We calculated the mean nearest-neighbour distance and effective hole mass of 10 crystals that contain oxygen. The method was optB88-vdW. The program was SIESTA. The results are collected in the table below. One column is different from the others. The mean atomic mass comes from the formula, not from the calculations.

| crystal | structure | mean atomic mass (u) | mean nearest-neighbour distance (Å) | hole mass (mₑ) |
|---|---|---|---|---|
| Ba3SrO4 | Pm-3m | 70.45 | 2.74 | 0.9 |
| Ta2CdO6 | C2/m | 63.37 | 1.92 | 1.2 |
| GeSnO2 | Cmc2_1 | 55.83 | 2.03 | 1.2 |
| HfTiO4 | Pmmn | 48.39 | 1.99 | 1.2 |
| LaScO3 | R-3c | 46.37 | 2.15 | 0.8 |
| KLiTaNbO6 | C2 | 41.59 | 2.06 | 1.5 |
| Na4WMoO8 | F-43m | 35.70 | 1.97 | 4.2 |
| CaZnO2 | P-4m2 | 34.36 | 2.09 | 3.1 |
| TiO2 | Pbcn | 26.62 | 1.88 | 1.1 |
| Al2O3 | R-3c | 20.39 | 1.88 | 1.0 |

Sorting the crystals by effective hole mass does not sort them by mean atomic mass. No clear link between the two appears here. Let us start with the effective hole mass. Na4WMoO8 has the largest effective hole mass in the table, at 4.2 mₑ. LaScO3 has the smallest, at 0.8 mₑ.